### Calculated Debye temperature and Young's modulus for crystals that contain indium

Here are 19 crystals that contain indium with their Debye temperature and Young's modulus. These values come from PET-MAD-S 1.6 calculations run in UPET. Keep in mind that the mean atomic mass comes from the formula, not from the calculations.

| crystal | mean atomic mass (u) | elastic Debye temperature (K) | Young's modulus (GPa) |
|---|---|---|---|
| In3AsP2 (Pmn2_1) | 80 | 263.63 | 73.0 |
| GaIn4Sb5 (Cm) | 114 | 205.57 | 57.5 |
| In5As3P2 (Imm2) | 86 | 248.02 | 68.9 |
| Al2In6Sb2As5P (Imm2) | 87 | 244.66 | 66.7 |
| Al4Ga2In2As5N3 (Pm) | 56 | 385.34 | 120.5 |
| Cs2InAgClF5 (I4mm) | 62 | 202.52 | 36.4 |
| AlIn4BAs5P (Cm) | 75 | 289.06 | 84.2 |
| AlInP2 (R3m) | 51 | 366.63 | 93.1 |
| GaIn2P3 (P3m1) | 65 | 321.97 | 91.2 |
| Ga5In2As7 (Cm) | 79 | 293.86 | 89.1 |
| In4As3P (Amm2) | 89 | 237.73 | 65.5 |
| Sc2InN3 (P-3m1) | 41 | 683.07 | 316.9 |
| InCuSeS (P-4) | 72 | 241.83 | 59.5 |
| LuIn2Ge (P4/mmm) | 119 | 213.73 | 76.6 |
| AlGaIn4P6 (Cm) | 62 | 334.18 | 92.5 |
| In4TeS3 (P2_1) | 85 | 199.47 | 42.5 |
| YInPd (half-Heusler) | 103 | 182.28 | 48.3 |
| AlInBP3 (Cm) | 41 | 490.92 | 140.9 |
| GaIn3Cd2S8 (C2) | 64 | 222.23 | 42.0 |

Looking down the columns, crystals with a higher Debye temperature usually also show a higher Young's modulus. For Al2In6Sb2As5P and LuIn2Ge, the Debye temperature is 244.66 K and 213.73 K, and the Young's modulus is 66.7 GPa and 76.6 GPa. Here the crystal with the higher Debye temperature has the lower Young's modulus, against the tendency. The Young's modulus ranges from 36.4 GPa for Cs2InAgClF5 up to 316.9 GPa for Sc2InN3.